Calculated lattice parameter a and density are given for 9 crystals of space group P6_422. The calculations were done with SevenNet-0 in SevenNet 0.13.0.

```
crystal  a (Å)  density (g/cm³)
AlPO4    5.164              2.3
NbSi2    4.821              5.6
TaSi2    4.809              8.9
VSi2     4.563              4.6
ZnTe     4.303              6.0
CrSi2    4.407              5.0
WSn2     5.378             11.7
WSi2     4.627              9.7
TiO2     5.751              2.2
```

The lattice parameter a ranges from 4.303 Å for ZnTe to 5.751 Å for TiO2. Between lattice parameter a and density, no clear connection appears in this table. Of these crystals, 5 contain silicon. Their mean lattice parameter a is 4.645 Å. For the others, it is 5.149 Å.